**Computed distance to the site's neighbours, substitution energy and change in volume per atom for point defects in crystals that contain indium**

All entries in the table come from LDA calculations in VASP and give the distance to the site's neighbours, substitution energy and change in volume per atom of 11 point defects in crystals that contain indium.

```
crystal,crystal structure,defect,mean distance to neighbours (Å),substitution energy (eV),change in volume (%)
GaIn3O6,R3,"Hg-doped, cell of 40 atoms",2.25,5.71,2.72
InAlN2,P3m1,"Sn-doped, cell of 36 atoms",2.12,3.52,2.45
Sc3InN4,Cmmm,"Hg-doped, cell of 32 atoms",2.37,3.20,0.64
AlIn3O6,R3,"W-doped, cell of 40 atoms",2.06,2.00,-0.27
In2S3,R-3c,"Cd-doped, cell of 30 atoms",2.64,1.41,0.11
InAlSb2,R3m,"Pb-doped, cell of 28 atoms",2.95,1.00,2.48
GaIn5P6,Pm,"Cd-doped, cell of 24 atoms",2.50,0.95,-0.30
Ti4AlInC2,P-6m2,"Zn-doped, cell of 32 atoms",2.95,0.77,-0.11
InAg6Sn,P4/mmm,"As-doped, +3% biaxial strain in the (001) plane, cell of 32 atoms",2.90,0.41,-0.74
InMo3Se3,P6_3/m,"Ga-doped, cell of 28 atoms",3.31,0.35,-1.74
GaInSbAs,R3m,"Sn-doped, +1.5% biaxial strain in the (0001) plane, cell of 28 atoms",2.69,0.33,0.97
```

The substitution energy is highest for Hg-doped GaIn3O6, at 5.71 eV, and lowest for Sn-doped GaInSbAs, at 0.33 eV. The substitution energy is usually lower where the distance to the site's neighbours is larger.

Pb-doped InAlSb2 runs against this trend: its distance to the site's neighbours is larger than that of Sn-doped GaInSbAs (2.95 Å against 2.69 Å), yet its substitution energy is higher (1.00 eV against 0.33 eV). Hg-doped GaIn3O6 and W-doped AlIn3O6 likewise deviate from the trend. With 2.25 Å, the distance to the site's neighbours of Hg-doped GaIn3O6 is larger than the 2.06 Å of W-doped AlIn3O6, but the substitution energy of Hg-doped GaIn3O6 is higher: 5.71 eV against 2.00 eV. Each defect is neutral, and its energy assumes that atoms are exchanged with the pure elements.